# Computed density of states near the Fermi level, maximum atomic spin moment and mean nearest-neighbour distance for crystals of space group P4mm

Here are 13 crystals of space group P4mm, each with its density of states near the Fermi level, maximum atomic spin moment and mean nearest-neighbour distance as calculated using PBEsol in GPAW.

```
crystal      DOS within 0.2 eV of the Fermi level (states/eV per atom)  max. spin moment of an atom (μB)  mean nearest-neighbour distance (Å)
Mg2MnZnO4                                                        0.072                             4.159                                 2.12
MnCdCoSi                                                         0.386                             2.351                                 2.46
Al2CoAg                                                          0.447                             0.769                                 2.50
Cr2Cu2AsP                                                        0.485                             2.332                                 2.38
ZnFeCuMo                                                         0.610                             2.412                                 2.56
CoNiCu2                                                          0.721                             1.605                                 2.45
InFeCuMo                                                         0.799                             2.156                                 2.54
CrFeNiCu                                                         1.011                             2.260                                 2.43
MnFe2Pd5Pt2                                                      1.018                             3.601                                 2.65
Mn3Co3Sn2                                                        1.134                             2.493                                 2.58
Mn3GaCo3Pb                                                       1.178                             2.896                                 2.50
Co2Ni2Pt3Ru                                                      1.218                             1.844                                 2.58
Co3Ni3Ru2                                                        1.577                             1.173                                 2.49
```

Mg2MnZnO4 has the largest maximum atomic spin moment in the table, 4.159 μB, and Al2CoAg the smallest maximum atomic spin moment, 0.769 μB. As far as this table goes, the density of states near the Fermi level and the maximum atomic spin moment seem to be unrelated. Averaged over the 5 crystals that contain manganese, the maximum atomic spin moment is 3.100 μB. For the others, it is 1.819 μB.